**Table of maximum zone-centre phonon frequency without LO shift, Young's modulus and minimum optical phonon frequency for crystals that contain silver**

Calculations with PET-OMat-S in UPET 0.3.1 provide the maximum zone-centre phonon frequency without LO shift, Young's modulus and minimum optical phonon frequency of 12 crystals that contain silver, which are given in the table below. The mean atomic mass follows from the formula and is therefore not a calculated result.

| crystal | structure | max. phonon at Γ, no LO shift (cm⁻¹) | mean atomic mass (u) | Young's modulus (GPa) | min. optical phonon at Γ (cm⁻¹) |
|---|---|---|---|---|---|
| CuAg2O2 | R-3m | 375.00 | 62 | 61.95 | 50.3 |
| NiCu4Ag3 | Pmm2 | 215.51 | 80 | 86.76 | 84.3 |
| In5Ni2Ag2Bi | P3m1 | 164.84 | 112 | 40.52 | 35.0 |
| GaAgHg2Te4 | I-42m | 180.24 | 136 | 38.83 | 24.3 |
| GaCuAg | P3m1 | 191.11 | 80 | 57.50 | 59.5 |
| AlCu4Ag3 | Pmm2 | 242.87 | 76 | 71.58 | 73.1 |
| Mg2CoAg | P4/mmm | 308.57 | 54 | 89.28 | 114.0 |
| AgAu2Sn | P4/mmm | 148.26 | 155 | 45.89 | 54.4 |
| NiAg3 | Cu3Au type | 185.11 | 96 | 86.04 | 106.9 |
| Rb3Ag3As2 | R-3m | 218.34 | 91 | 17.32 | 40.5 |
| Ag2SiTe3 | Cmc2_1 | 347.82 | 104 | 34.42 | 20.4 |
| AlAgPtRu | F-43m | 240.08 | 108 | 123.10 | 126.3 |

On the whole, the crystals with the higher maximum zone-centre phonon frequency without LO shift are those with the lower mean atomic mass. An exception is Ag2SiTe3. Its maximum zone-centre phonon frequency without LO shift of 347.82 cm⁻¹ exceeds the 215.51 cm⁻¹ of NiCu4Ag3, but its mean atomic mass, 104 u, is higher than that of NiCu4Ag3, 80 u. A further exception is found when AlAgPtRu is compared with GaCuAg: AlAgPtRu has the higher maximum zone-centre phonon frequency without LO shift (240.08 cm⁻¹ against 191.11 cm⁻¹), yet its mean atomic mass is higher than that of GaCuAg (108 u against 80 u). It should be kept in mind that such calculations do not establish whether every one of these crystals can be made. Some are known only on paper.